Calculated densities of states near the Fermi level of crystals that contain platinum

For 20 crystals that contain platinum, I ran PBE calculations in FLEUR MaX-R8.1 and collected the densities of states near the Fermi level in the table below. All geometries come from an earlier relaxation with LDA. The mean atomic mass follows from the formula alone and was not computed.

\begin{tabular}{lrrr}
\hline
crystal & structure & mean atomic mass (u) & DOS within 0.2 eV of the Fermi level (states/eV per atom) \\
\hline
CoNiPtSi6 & Imm2 & 53.47 & 0.149 \\
Fe2CoPtB2 & Fmm2 & 64.55 & 0.843 \\
Li2Zn4PdPt & R-3m & 72.11 & 0.295 \\
AlCu6Pt & R-3m & 75.42 & 0.347 \\
V3Pt & Pm-3n & 86.98 & 1.309 \\
NiPtSiGe & Pmn2\_1 & 88.62 & 0.261 \\
CoPtSiGe & Pmn2\_1 & 88.68 & 0.195 \\
CoNiPt2Si2 & R-3m & 93.99 & 0.684 \\
Fe5Ni2Pt3 & P2/m & 98.19 & 0.600 \\
Co5Ni2Pt3 & P2/m & 99.73 & 1.104 \\
PdPt3Si4 & Pm & 100.50 & 0.230 \\
MnGaPt & P6\_3/mmc & 106.58 & 0.522 \\
Pt3PbS4 & Pmmm & 115.09 & 0.405 \\
Ni2Pt3Ru5 & P2/m & 120.80 & 1.347 \\
PtGe & Pnma & 133.86 & 0.240 \\
MgPtPb & Imma & 142.19 & 0.340 \\
LiCdAu2Pt4 & Pmmm & 161.70 & 0.481 \\
CdPtPb & Imma & 171.56 & 0.374 \\
PtIr & R-3m & 193.65 & 1.290 \\
HgPtPb & Imma & 200.96 & 0.412 \\
\hline
\end{tabular}

The density of states near the Fermi level does not follow the mean atomic mass in any clear way across these crystals. Of all entries, Ni2Pt3Ru5 has the highest density of states near the Fermi level (1.347 states/eV per atom), while the density of states near the Fermi level of CoNiPtSi6 is lowest (0.149 states/eV per atom).